**Table of computed surface energy and mean nearest-neighbour distance for films with (010) faces**

Below we give the surface energy and mean nearest-neighbour distance for 7 films with (010) faces, as calculated with SevenNet-l3i5 in SevenNet.

| crystal | crystal structure | film | surface energy (J/m²) | mean nearest-neighbour distance (Å) |
|---|---|---|---|---|
| NbVO5(010) | Cm | 3.7 Å | 0.456 | 1.77 |
| SiO2(010) | Cc | 4.4 Å | 0.551 | 1.64 |
| TiO2(010) | Pbca | 9.3 Å | 0.783 | 1.85 |
| GeSnO4(010) | Cmmm | 13.3 Å | 0.929 | 1.96 |
| TiSi(010) | Cmmm | 12.7 Å | 1.221 | 2.64 |
| Ni2Ge(010) | Pnma | 7.6 Å | 1.393 | 2.37 |
| ZrTiSi2(010) | Pmc2_1 | 5.2 Å | 1.961 | 2.53 |

The largest mean nearest-neighbour distance belongs to TiSi(010) (2.64 Å) and the smallest mean nearest-neighbour distance to SiO2(010) (1.64 Å). The mean nearest-neighbour distance and the surface energy follow a common trend: where the mean nearest-neighbour distance is larger, the surface energy is usually higher too. The trend does not hold for NbVO5(010) and SiO2(010). Although the mean nearest-neighbour distance of NbVO5(010) is larger (1.77 Å against 1.64 Å), its surface energy is lower (0.456 J/m² against 0.551 J/m²).